Maximum zone-centre phonon frequency without LO shift, elastic constant C44, shear modulus and elastic constant C12 were calculated for 12 crystals that contain silicon with PET-MAD-S 1.6 in UPET and are collected below.

<table>
<tr><th>crystal</th><th>structure</th><th>max. phonon at Γ, no LO shift (cm⁻¹)</th><th>C44 (GPa)</th><th>shear modulus (GPa)</th><th>C12 (GPa)</th></tr>
<tr><td>Si3Ge2Sn5</td><td>R3m</td><td>443</td><td>24.4</td><td>27</td><td>34.7</td></tr>
<tr><td>Si4GeSn3</td><td>R3m</td><td>457</td><td>28.7</td><td>31</td><td>38.3</td></tr>
<tr><td>TaSi4Ge4C</td><td>R3m</td><td>734</td><td>35.6</td><td>34</td><td>44.3</td></tr>
<tr><td>Si6GeSn</td><td>R3m</td><td>478</td><td>40.9</td><td>45</td><td>48.6</td></tr>
<tr><td>Si3Ge5Sn2</td><td>I-4m2</td><td>382</td><td>43.5</td><td>36</td><td>30.9</td></tr>
<tr><td>Si2GeSnC2</td><td>P3m1</td><td>783</td><td>77.9</td><td>77</td><td>68.1</td></tr>
<tr><td>TaV2Si3C6</td><td>P3m1</td><td>860</td><td>93.0</td><td>116</td><td>108.1</td></tr>
<tr><td>YVCu2Si4</td><td>P4mm</td><td>357</td><td>100.2</td><td>71</td><td>85.5</td></tr>
<tr><td>Li2WSiO6</td><td>P4/m</td><td>905</td><td>108.8</td><td>133</td><td>99.0</td></tr>
<tr><td>TaSiC2</td><td>R-3m</td><td>817</td><td>111.3</td><td>133</td><td>173.5</td></tr>
<tr><td>TiTa2Si2</td><td>P4/mbm</td><td>473</td><td>127.9</td><td>128</td><td>82.8</td></tr>
<tr><td>Mo2SiP</td><td>P-6m2</td><td>456</td><td>188.4</td><td>161</td><td>96.9</td></tr>
</table>

In most rows a higher elastic constant C12 goes with a higher shear modulus. Si4GeSn3 vs Si3Ge5Sn2: the elastic constant C12 of Si4GeSn3 is higher (38.3 GPa vs 30.9 GPa), its shear modulus lower (31 GPa vs 36 GPa). Contrary to the trend. TaSiC2 has the highest elastic constant C12 in the table, 173.5 GPa. Si3Ge5Sn2 has the lowest, 30.9 GPa.